# Table of minimum direct gap, ionisation energy and electron affinity for films with (111) faces that contain tellurium

The following table gives calculated values for 8 films with (111) faces that contain tellurium: the minimum direct gap, ionisation energy and electron affinity, obtained with PBE in GPAW.

| crystal | crystal structure | film | minimum direct gap (eV) | ionisation energy (eV) | electron affinity (eV) |
|---|---|---|---|---|---|
| Cs2TeCl6(111) | Fm-3m | 6.2 Å | 3.0 | 6.13 | 3.28 |
| Li4Cu2Te3(111) | – | 11 Å, Cu at the surface | 0.9 | 4.98 | 4.06 |
| Rb2TeCl6(111) | Fm-3m | 6.1 Å | 3.0 | 6.23 | 3.47 |
| TeS3(111) | Im-3m | 9.6 Å | 0.4 | 5.57 | 5.36 |
| Li2Te(111) | – | 11 Å, Li at the surface | 3.1 | 4.57 | 1.72 |
| Na2Li4Te3(111) | – | 11 Å, Na at the surface | 1.7 | 2.77 | 1.12 |
| Li4In2Te3(111) | – | 11 Å, In at the surface | 1.9 | 4.44 | 2.78 |
| K2Te(111) | antifluorite | 19.0 Å | 2.1 | 3.52 | 1.45 |

The electron affinity ranges from 1.12 eV for Na2Li4Te3(111) to 5.36 eV for TeS3(111). Crystals with a larger electron affinity tend to have a higher ionisation energy as well, though not without exception. Not every pair follows the tendency. Li4Cu2Te3(111) has the larger electron affinity (4.06 eV, compared with 3.28 eV for Cs2TeCl6(111)), yet its ionisation energy is lower (4.98 eV, compared with 6.13 eV).